Below are 13 fluorine-doped crystals that contain oxygen with their change in volume per atom and maximum atomic spin moment, all computed with r2SCAN using the unnamed code.

```
crystal,crystal structure,defect,change in volume (%),max. spin moment of an atom (μB)
VS2O8,R3,"F-doped, cell of 33 atoms",2.17,1.4
MgCr2O4,I4_1/amd,"F-doped, cell of 28 atoms",1.67,2.7
La2Lu2Y2O9,P3m1,"F-doped, cell of 45 atoms",0.39,0.1
CaNi4O8,R-3m,"F-doped, cell of 26 atoms",-0.34,1.7
CuPb2TeO6,I4/m,"F-doped, cell of 50 atoms",3.40,0.7
CaIrO3,Cmcm,"F-doped, cell of 30 atoms",0.56,0.4
CaCO3,R-3c,"F-doped, cell of 40 atoms",0.32,0.3
La4Zr3HfO14,R-3m,"F-doped, cell of 44 atoms",-0.10,0.1
NiMoO4,P2/c,"F-doped, cell of 24 atoms",0.97,1.6
Mg2V2O7,C2/m,"F-doped, cell of 33 atoms",0.59,0.7
BaO2,Pnma,"F-doped, cell of 24 atoms",7.84,0.3
Ca2PtO4,Pbam,"F-doped, cell of 28 atoms",1.50,0.5
CuMoO4,P-1,"F-doped, cell of 24 atoms",-1.10,0.6
```

No consistent trend links change in volume per atom and maximum atomic spin moment in these data.